### Crystals of space group P-1 and their band gap and volume per atom

Below you will find 8 crystals of space group P-1. Their band gap and volume per atom were computed with r2SCAN in VASP 6.6.1.

| crystal | band gap (eV) | volume per atom (Å³) |
|---|---|---|
| SrC2 | 2.089 | 19.12 |
| Zn2NiCuS8 | 0.000 | 16.45 |
| ZrTiSi4 | 0.000 | 15.59 |
| CuIr | 0.000 | 13.81 |
| V2GaBiO8 | 2.158 | 11.70 |
| Zn2AsHO5 | 3.053 | 11.57 |
| Mg2ZnNiF8 | 3.449 | 11.02 |
| Al2PO5 | 4.202 | 9.72 |

The volume per atom ranges from 9.72 Å³ for Al2PO5 up to 19.12 Å³ for SrC2. Crystals with a larger band gap tend to have a smaller volume per atom, though not in every case.

Compare SrC2 with ZrTiSi4: SrC2 has a larger band gap (2.089 eV versus 0.000 eV), and still its volume per atom of 19.12 Å³ is larger than the 15.59 Å³ of ZrTiSi4. Taking only the 3 crystals that contain oxygen, the mean volume per atom comes to 11.00 Å³. The rest of the table gives 15.20 Å³.